We calculated the mean nearest-neighbour distance, band gap and density of states near the Fermi level of 8 crystals that contain oxygen with PBE+D3(BJ), using VASP, and collect the values below. Calculations with PBE+D3(BJ) usually underestimate band gaps relative to measurement.

| crystal | structure | mean nearest-neighbour distance (Å) | band gap (eV) | DOS within 0.2 eV of the Fermi level (states/eV per atom) |
|---|---|---|---|---|
| In2CdSnO6 | P-6m2 | 2.092 | 0.0 | 0.1 |
| Sr2CuI2O2 | I4/mmm | 2.563 | 0.0 | 0.2 |
| HgPbO2 | Pmma | 2.372 | 0.0 | 0.2 |
| Si2Bi2O | I4/mmm | 2.120 | 0.0 | 0.4 |
| MgGeI2O2 | Pmm2 | 2.270 | 0.0 | 0.4 |
| SnSO | P4/nmm | 2.397 | 0.0 | 0.4 |
| PtIrO4 | P-3m1 | 2.035 | 0.0 | 0.4 |
| PbSO | P4/nmm | 2.521 | 0.0 | 0.8 |

The mean nearest-neighbour distance is largest for Sr2CuI2O2 at 2.563 Å and smallest for PtIrO4 at 2.035 Å. Across the table, the mean nearest-neighbour distance and the density of states near the Fermi level vary without a clear connection.